## Crystals that contain arsenic and their minimum direct gaps

Calculations with VASP at the sX-LDA level have now been completed for 10 crystals that contain arsenic, and the table gives their minimum direct gaps. These results rest on structures relaxed earlier with r2SCAN. Unlike the other columns, the mean atomic mass comes from the formula and not from the calculations.

| crystal | mean atomic mass (u) | minimum direct gap (eV) |
|---|---|---|
| B3SbAsP (Imm2) | 43 | 0.908 |
| AlAs (wurtzite) | 51 | 2.169 |
| AlAs (P4_2/mnm) | 51 | 1.940 |
| AlAs (zinc blende) | 51 | 2.472 |
| Al3SbAsP (Imm2) | 51 | 1.458 |
| BeSnAs2 (I-42d) | 69 | 1.274 |
| Ga3SbAsP (Imm2) | 73 | 0.702 |
| AlGa2In2As5 (R3m) | 77 | 0.431 |
| AlGa2In2As5 (I-4m2) | 77 | 0.772 |
| SiSnPb2As4 (I-4) | 108 | 0.503 |

Among these crystals, AlAs (zinc blende) has the largest minimum direct gap (2.472 eV) and AlGa2In2As5 (R3m) the smallest (0.431 eV). Where the mean atomic mass is higher, the minimum direct gap is usually smaller. For AlAs (wurtzite) and B3SbAsP, things go the other way: AlAs (wurtzite) leads in mean atomic mass with 51 u against 43 u, but its minimum direct gap is larger, at 2.169 eV compared with 0.908 eV. For the rest of the table the mean minimum direct gap is 1.532 eV, whereas the 3 crystals that contain gallium average 0.635 eV. For B3SbAsP 0.908 eV, Al3SbAsP 1.458 eV, Ga3SbAsP 0.702 eV, the minimum direct gap goes up at some steps and down at others as one element moves down its group.